## Computed mean nearest-neighbour distance and minimum direct gap for films with (0001) faces

What the table holds is the mean nearest-neighbour distance and minimum direct gap of 18 films with (0001) faces, and every value comes from a PBE calculation run in VASP.

```json
[
  {"crystal": "K3P(0001)", "crystal structure": "P6_3/mmc", "film": "10.1 Å", "mean nearest-neighbour distance (Å)": 3.3667, "minimum direct gap (eV)": 0.349},
  {"crystal": "CaMg2Bi2(0001)", "crystal structure": "P-3m1", "film": "22.8 Å", "mean nearest-neighbour distance (Å)": 2.9985, "minimum direct gap (eV)": 0.460},
  {"crystal": "Na3P(0001)", "crystal structure": "P6_3/mmc", "film": "13.2 Å", "mean nearest-neighbour distance (Å)": 2.8985, "minimum direct gap (eV)": 0.463},
  {"crystal": "Al5In2N7(0001)", "crystal structure": "–", "film": "15 Å, In at the surface", "mean nearest-neighbour distance (Å)": 1.9337, "minimum direct gap (eV)": 0.508},
  {"crystal": "Rh2S3(0001)", "crystal structure": "R-3c", "film": "10.6 Å", "mean nearest-neighbour distance (Å)": 2.2950, "minimum direct gap (eV)": 0.520},
  {"crystal": "SrCd2P2(0001)", "crystal structure": "P-3m1", "film": "7.3 Å", "mean nearest-neighbour distance (Å)": 2.7105, "minimum direct gap (eV)": 0.706},
  {"crystal": "Te(0001)", "crystal structure": "P3_121", "film": "6.0 Å", "mean nearest-neighbour distance (Å)": 3.0995, "minimum direct gap (eV)": 0.846},
  {"crystal": "Cu6Ag2SeO3(0001)", "crystal structure": "–", "film": "12 Å, Se at the surface", "mean nearest-neighbour distance (Å)": 1.9731, "minimum direct gap (eV)": 0.961},
  {"crystal": "Al2Rh4S9(0001)", "crystal structure": "–", "film": "8 Å, Al at the surface", "mean nearest-neighbour distance (Å)": 2.3314, "minimum direct gap (eV)": 1.216},
  {"crystal": "B6P(0001)", "crystal structure": "R-3m", "film": "7.9 Å", "mean nearest-neighbour distance (Å)": 1.7305, "minimum direct gap (eV)": 1.313},
  {"crystal": "Ga3InO6(0001)", "crystal structure": "–", "film": "9 Å, In at the surface", "mean nearest-neighbour distance (Å)": 1.9369, "minimum direct gap (eV)": 1.660},
  {"crystal": "Mg3Zn2O5(0001)", "crystal structure": "–", "film": "11 Å, Zn at the surface", "mean nearest-neighbour distance (Å)": 2.0338, "minimum direct gap (eV)": 2.086},
  {"crystal": "GaP(0001)", "crystal structure": "R-3m", "film": "6.4 Å", "mean nearest-neighbour distance (Å)": 2.2774, "minimum direct gap (eV)": 2.120},
  {"crystal": "Y2O3(0001)", "crystal structure": "R-3c", "film": "10.1 Å", "mean nearest-neighbour distance (Å)": 2.1744, "minimum direct gap (eV)": 2.434},
  {"crystal": "ScAl2GaO6(0001)", "crystal structure": "–", "film": "9 Å, Sc at the surface", "mean nearest-neighbour distance (Å)": 1.8928, "minimum direct gap (eV)": 2.577},
  {"crystal": "Ga2O3(0001)", "crystal structure": "R-3c", "film": "9.1 Å", "mean nearest-neighbour distance (Å)": 1.8996, "minimum direct gap (eV)": 2.658},
  {"crystal": "Al2GaBiO6(0001)", "crystal structure": "–", "film": "9 Å, Bi at the surface", "mean nearest-neighbour distance (Å)": 1.9153, "minimum direct gap (eV)": 3.366},
  {"crystal": "SiO2(0001)", "crystal structure": "P3_221", "film": "11.0 Å", "mean nearest-neighbour distance (Å)": 1.6035, "minimum direct gap (eV)": 3.680}
]
```

Of all the crystals here, SiO2(0001) gives the largest minimum direct gap, 3.680 eV, and K3P(0001) the smallest minimum direct gap, 0.349 eV. Most of the time, the crystal with the larger mean nearest-neighbour distance is the one with the smaller minimum direct gap. Not every pair fits. With 2.3314 Å, Al2Rh4S9(0001) has a larger mean nearest-neighbour distance than Al5In2N7(0001) (1.9337 Å), and still its minimum direct gap of 1.216 eV is larger than that of Al5In2N7(0001), 0.508 eV.